## Calculated mean nearest-neighbour distance and maximum atomic spin moment of crystals of space group R-3 that contain oxygen

The mean nearest-neighbour distance and maximum atomic spin moment in this table were calculated for 17 crystals of space group R-3 that contain oxygen with r2SCAN. The calculations were run in the unnamed code.

| crystal | mean nearest-neighbour distance (Å) | max. spin moment of an atom (μB) |
|---|---|---|
| La2ScFeO6 | 2.0971 | 3.932 |
| CrFeO3 | 1.9412 | 3.767 |
| TiFeO3 | 1.9316 | 3.507 |
| La2MnNiO6 | 2.0197 | 2.770 |
| La2MnCoO6 | 2.0241 | 2.753 |
| La2MnCdO6 | 2.0332 | 2.647 |
| CaLa2MnO6 | 2.0368 | 2.638 |
| ZrCoO3 | 2.0410 | 2.638 |
| CoSnO3 | 2.0390 | 2.637 |
| La2MnZnO6 | 2.0182 | 2.626 |
| Sr2LaRuO6 | 2.1139 | 1.645 |
| Ca2LaRuO6 | 2.0807 | 1.642 |
| Ba2LaRuO6 | 2.1634 | 1.631 |
| VNiO3 | 1.8833 | 1.602 |
| Ba2SrRuO6 | 2.1291 | 1.222 |
| CuGeO3 | 1.8966 | 0.679 |
| MgCuO3 | 1.9336 | 0.537 |

In this table, the maximum atomic spin moment and the mean nearest-neighbour distance show no clear relation to each other. For Ca2LaRuO6 2.0807 Å, Sr2LaRuO6 2.1139 Å, Ba2LaRuO6 2.1634 Å, where a single element moves down its group, the mean nearest-neighbour distance rises from each crystal to the next. The mean nearest-neighbour distance ranges from 1.8833 Å for VNiO3 to 2.1634 Å for Ba2LaRuO6. Some of the crystals here exist only on paper, and calculations of this kind cannot show whether all of them can be made.